Calculated density, formation energy and mean nearest-neighbour distance for crystals of space group R3m

This table lists the density, formation energy and mean nearest-neighbour distance of 11 crystals of space group R3m. We calculate all values with PBE in VASP.

| crystal | density (g/cm³) | formation energy (eV/atom) | mean nearest-neighbour distance (Å) |
|---|---|---|---|
| SrCaTeS | 3.96 | −1.872 | 3.039 |
| NaLaTeSe | 4.79 | −1.573 | 3.122 |
| Zn2Cd3S5 | 4.41 | −0.672 | 2.451 |
| AlB4PN4 | 3.26 | −0.641 | 1.634 |
| NaBS2 | 2.25 | −0.303 | 2.058 |
| AlIn4As2P3 | 4.58 | −0.282 | 2.539 |
| Ag2Au3BrCl4 | 6.08 | −0.120 | 2.572 |
| AlIn3AsN3 | 5.85 | −0.059 | 2.100 |
| In4Au3P7 | 6.22 | 0.017 | 2.484 |
| GaInSbN | 5.91 | 0.141 | 2.212 |
| B5Sb3As2 | 5.68 | 0.278 | 2.168 |

Crystals with a higher formation energy mostly have a higher density as well. NaBS2 and NaLaTeSe run against this tendency: NaBS2 has the higher formation energy (−0.303 eV/atom against −1.573 eV/atom), yet its density is lower (2.25 g/cm³ against 4.79 g/cm³). Some of these crystals exist only on paper, and the calculations do not show whether all of them can be made.